### Films that contain magnesium: band gap and ionisation energy

I ran PBEsol calculations in SIESTA for 15 films that contain magnesium. The table gives the resulting band gap and ionisation energy for each of them. The crystal structures come from an earlier relaxation with PBE.

| crystal | crystal structure | film | band gap (eV) | ionisation energy (eV) |
|---|---|---|---|---|
| MgZnO2(11-20) | R3m | 6.5 Å | 2.1 | 5.4 |
| MgBe2Pb2S5(100) | C2/m | 19.3 Å | 0.4 | 5.4 |
| MgZn4Te4Se(100) | Imm2 | 4.4 Å | 2.2 | 5.5 |
| MgGeP2(110) | I-42d | 4.1 Å | 1.3 | 5.5 |
| MgScGaO4(11-20) | R3m | 5.0 Å | 3.0 | 5.6 |
| Mg4TeSe3(11-20) | R3m | 8.7 Å | 2.4 | 5.8 |
| MgSiP2(010) | Pna2_1 | 4.0 Å | 1.7 | 5.8 |
| SrMgS2(001) | – | 12 Å, Mg at the surface | 1.8 | 5.8 |
| Mg2SeS(11-20) | P3m1 | 4.1 Å | 3.0 | 6.0 |
| MgZrO3(11-20) | R3c | 5.3 Å | 4.3 | 6.1 |
| MgSiO3(11-20) | R3c | 4.9 Å | 3.2 | 6.2 |
| CsMgCl3(11-20) | P6_3/mmc | 11.2 Å | 4.9 | 6.5 |
| MgTiO3(11-20) | R-3 | 7.6 Å | 2.7 | 6.7 |
| MgNb2O6(100) | P-42_1m | 7.1 Å | 2.8 | 7.6 |
| MgWO4(001) | P2/c | 5.0 Å | 4.3 | 7.6 |

On the whole, band gap rises with ionisation energy in this table, though not in every case. Compare MgNb2O6(100) with MgZrO3(11-20): with ionisation energy values of 7.6 eV and 6.1 eV, the ionisation energy of MgNb2O6(100) is higher. Its band gap, however, is smaller, at 2.8 eV against 4.3 eV. No crystal in the table has a band gap above that of CsMgCl3(11-20) (4.9 eV) or below that of MgBe2Pb2S5(100) (0.4 eV). The 3 crystals that contain sulfur have a mean band gap of 1.7 eV. For the others the mean is 2.9 eV.